Films with (100) faces: ionisation energy, electron affinity and band gap

This table contains 13 films with (100) faces. Their ionisation energy, electron affinity and band gap were not taken from experiment but calculated with HSE06@PBE in GPAW. These calculations were performed on structures that had already been relaxed at the PBE level.

\begin{tabular}{lrrrrr}
\hline
crystal & crystal structure & film & ionisation energy (eV) & electron affinity (eV) & band gap (eV) \\
\hline
SnO2(100) & rutile & 12.1 Å & 9.347 & 6.61 & 2.7 \\
HfSnO4(100) & P-42\_1m & 7.3 Å & 9.009 & 5.14 & 3.9 \\
HfGeO4(100) & I-4m2 & 7.7 Å & 7.984 & 3.72 & 4.3 \\
YTaO4(100) & I-4m2 & 6.0 Å & 6.803 & 3.25 & 3.5 \\
Mg2ZnO3(100) & C2/m & 19.2 Å & 6.570 & 2.38 & 4.2 \\
KLi2PS4(100) & I-42m & 16.3 Å & 6.540 & 3.06 & 3.5 \\
Al2InP3(100) & Cmc2\_1 & 6.0 Å & 6.271 & 4.24 & 2.0 \\
AlGa4P5(100) & Imm2 & 3.9 Å & 6.177 & 3.47 & 2.7 \\
Al2GaAs3(100) & Imm2 & 8.1 Å & 5.630 & 3.81 & 1.8 \\
Cd2HgTe3(100) & I-4m2 & 9.4 Å & 5.609 & 3.96 & 1.6 \\
Si2Ge3Sn(100) & Pmn2\_1 & 6.2 Å, H-capped & 5.103 & 3.00 & 2.1 \\
SiGe4(100) & C2/m & 11.6 Å, H-capped & 4.971 & 3.50 & 1.5 \\
SiGe(100) & Pmma & 7.9 Å, H-capped & 4.955 & 3.06 & 1.9 \\
\hline
\end{tabular}

Crystals with a higher ionisation energy tend to have a larger band gap as well. Against this tendency, the band gap of SnO2(100) (2.7 eV) is smaller than that of Mg2ZnO3(100) (4.2 eV), even though the ionisation energy of SnO2(100) (9.347 eV) is higher than that of Mg2ZnO3(100) (6.570 eV). Of all entries, HfGeO4(100) has the largest band gap, at 4.3 eV, and SiGe4(100) the smallest, at 1.5 eV.